Calculated values of band gap and density for 14 crystals of space group Pnma that contain oxygen follow. All runs used PBE in Quantum ESPRESSO 7.5. PBE usually gives band gaps below the measured values.

| crystal | band gap (eV) | density (g/cm³) |
|---|---|---|
| VSO5 | 0.0 | 2.90 |
| Na2O | 1.8 | 2.52 |
| TiSO5 | 2.2 | 2.68 |
| CaSnO3 | 2.3 | 5.35 |
| SrZrO3 | 3.7 | 5.33 |
| ZrSO5 | 3.8 | 2.92 |
| BaSeO4 | 3.8 | 4.66 |
| LaScO3 | 4.0 | 5.68 |
| CaZrO3 | 4.0 | 4.53 |
| HfSO5 | 4.3 | 4.25 |
| BaCO3 | 4.4 | 3.79 |
| MgCO3 | 4.6 | 2.81 |
| AlHO2 | 5.6 | 3.28 |
| YAlO3 | 5.7 | 5.20 |

The density ranges from 2.52 g/cm³ for Na2O to 5.68 g/cm³ for LaScO3. Knowing the density of a crystal in this table says little about its band gap. The density averages 3.19 g/cm³ over the 4 crystals that contain sulfur and 4.32 g/cm³ over all others.